# Crystals of three elements, calculated longitudinal speed of sound and elastic constant C44

Listed below are 9 crystals of three elements together with their longitudinal speed of sound and elastic constant C44. All values were calculated with PET-OMAD-S using UPET.

| crystal | structure | longitudinal speed of sound (km/s) | C44 (GPa) |
|---|---|---|---|
| RbGeI3 | cubic perovskite | 2.801 | 8 |
| CsAg4Se3 | P4/mmm | 2.633 | 14 |
| Sr2PI | R-3m | 3.582 | 17 |
| SrNiF6 | R-3m | 4.544 | 28 |
| ScInS2 | P6_3/mmc | 4.650 | 28 |
| PdAsS | P2_13 | 4.936 | 37 |
| SrCuP | P6_3/mmc | 5.122 | 42 |
| Al2SbAs | P-4m2 | 5.022 | 42 |
| Y3AlC | Pm-3m | 6.138 | 62 |

The longitudinal speed of sound of Y3AlC, 6.138 km/s, is the highest value in the table. At the other end, 2.633 km/s is obtained for CsAg4Se3. When the crystals are compared by longitudinal speed of sound, those with the higher values are mostly found to have a higher elastic constant C44 too. RbGeI3 and CsAg4Se3 go against this. Although the longitudinal speed of sound of RbGeI3 (2.801 km/s) is higher than that of CsAg4Se3 (2.633 km/s), a lower elastic constant C44 is obtained for RbGeI3: 8 GPa against 14 GPa.